This table holds calculated values for 6 films with (110) faces. It gives their ionisation energy and minimum direct gap. vdW-DF2 in SIESTA was used. The structures come from an earlier relaxation with PBEsol.

```json
[
  {"crystal": "PbTe(110)", "crystal structure": "rock salt", "film": "11.5 Å", "ionisation energy (eV)": 4.620, "minimum direct gap (eV)": 0.383},
  {"crystal": "Sn(110)", "crystal structure": "Ia-3", "film": "5.6 Å, H-capped", "ionisation energy (eV)": 4.998, "minimum direct gap (eV)": 0.947},
  {"crystal": "InP(110)", "crystal structure": "zinc blende", "film": "12.5 Å", "ionisation energy (eV)": 5.375, "minimum direct gap (eV)": 1.142},
  {"crystal": "In2Ge2O7(110)", "crystal structure": "C2/m", "film": "5.2 Å", "ionisation energy (eV)": 7.565, "minimum direct gap (eV)": 1.524},
  {"crystal": "GaAgSe2(110)", "crystal structure": "I-42d", "film": "6.3 Å", "ionisation energy (eV)": 5.988, "minimum direct gap (eV)": 1.559},
  {"crystal": "GaInP2(110)", "crystal structure": "I-42d", "film": "4.0 Å", "ionisation energy (eV)": 5.625, "minimum direct gap (eV)": 2.079}
]
```

The largest value of the ionisation energy is 7.565 eV, for In2Ge2O7(110). The smallest is 4.620 eV, for PbTe(110). Crystals with a higher ionisation energy mostly have a larger minimum direct gap.

In2Ge2O7(110) is an exception. Its ionisation energy is higher than that of GaInP2(110) (7.565 eV against 5.625 eV). But its minimum direct gap is smaller: 1.524 eV against 2.079 eV. Mean ionisation energy of the 3 crystals that contain indium: 6.188 eV. Mean ionisation energy of the others: 5.202 eV.